The elastic constant C13 and maximum zone-centre phonon frequency without LO shift of crystals of space group P6/mmm as calculated

The elastic constant C13 and maximum zone-centre phonon frequency without LO shift shown in the table for 13 crystals of space group P6/mmm are not measured but computed, using PET-MAD-S 1.6 as implemented in UPET.

```
crystal    C13 (GPa)  max. phonon at Γ, no LO shift (cm⁻¹)
LiMgC12        -9.63                                  1276
LiZnC12       -10.76                                  1223
MoB2          153.15                                   843
TaB2          158.83                                   831
MgTiB4         37.33                                   760
HfB2           92.79                                   753
Li4CuAsF3      22.24                                   626
Nb4Al3         67.54                                   513
WS3            34.65                                   453
LaAg3B2        91.49                                   444
Sc2Hf2Al3      41.60                                   394
Sc2Zr2Al3      43.24                                   377
Ta4Cu3         83.98                                   304
```

The two ends of the table in maximum zone-centre phonon frequency without LO shift are LiMgC12, with 1276 cm⁻¹, and Ta4Cu3, with 304 cm⁻¹, the former having the highest maximum zone-centre phonon frequency without LO shift and the latter the lowest maximum zone-centre phonon frequency without LO shift. No clear trend emerges when the maximum zone-centre phonon frequency without LO shift is set against the elastic constant C13 for the crystals listed here. A mean maximum zone-centre phonon frequency without LO shift of 1042 cm⁻¹ is found for the 3 crystals that contain lithium, against 567 cm⁻¹ for all the rest.